Calculations with HSE06 in the unnamed code were performed for 9 crystals of space group P4_2/mnm, and the resulting band gaps are collected in the table below. The structures used here were obtained beforehand by relaxation with PBE. The mean atomic mass is included for reference. It is obtained from the formula, not from the calculations.

\begin{tabular}{lrr}
\hline
crystal & mean atomic mass (u) & band gap (eV) \\
\hline
WO2 & 71.9 & 0.0 \\
HfO2 & 70.2 & 5.5 \\
In2WO6 & 56.6 & 2.9 \\
In2MoO6 & 46.8 & 2.2 \\
MoO2 & 42.6 & 0.0 \\
NbO2 & 41.6 & 0.0 \\
Ga2MoO6 & 36.8 & 2.0 \\
Al2MoO6 & 27.3 & 2.2 \\
TiO2 & 26.6 & 3.3 \\
\hline
\end{tabular}

In this set of crystals, the band gap shows no clear dependence on the mean atomic mass. Along Al2MoO6 2.2 eV, Ga2MoO6 2.0 eV, In2MoO6 2.2 eV, where only one element moves down its group, the band gap does not follow a single direction.